Computed distance to the site's neighbours, change in volume per atom and density of states near the Fermi level for a set of point defects in crystals that contain copper

The table lists the distance to the site's neighbours, change in volume per atom and density of states near the Fermi level of 10 point defects in crystals that contain copper, which I calculated with r2SCAN in the unnamed code.

```
crystal,crystal structure,defect,mean distance to neighbours (Å),change in volume (%),DOS within 0.4 eV of the Fermi level (states/eV per atom)
CaCuP,P6_3/mmc,"Hg-doped, cell of 24 atoms",2.493,3.15,0.272
AlCu,C2/m,"Sn-doped, cell of 30 atoms",2.776,2.21,0.197
Cu5AuSn2,Amm2,12.5% Pb,2.887,1.03,0.258
CuPd,CsCl type,"Ag-doped, cell of 32 atoms",2.611,0.43,0.706
Cu2GeS3,Imm2,"P-doped, cell of 30 atoms",2.222,0.12,0.196
CaCu2O3,Pmmn,"Ga-doped, cell of 48 atoms",1.938,-0.49,0.286
YMgCu,P-62m,11.1% Lu,3.148,-0.65,0.794
Cu3Au,Cu3Au type,"Pd-doped, cell of 32 atoms",2.613,-0.77,0.267
Ti2Cu,I4/mmm,20% Ni,2.746,-1.04,0.667
Cu3AuSn4,P-3m1,25% Ge,2.700,-4.07,0.319
```

The largest distance to the site's neighbours I found is that of YMgCu with 11.1% Lu (3.148 Å). The smallest distance to the site's neighbours is that of Ga-doped CaCu2O3 (1.938 Å). Across these crystals, the density of states near the Fermi level shows no clear dependence on the distance to the site's neighbours. For Ti2Cu with 20% Ni the distance to the site's neighbours is 2.746 Å and the density of states near the Fermi level 0.667 states/eV per atom. For Cu3AuSn4 with 25% Ge the distance to the site's neighbours is similar at 2.700 Å, but the density of states near the Fermi level is clearly different at 0.319 states/eV per atom.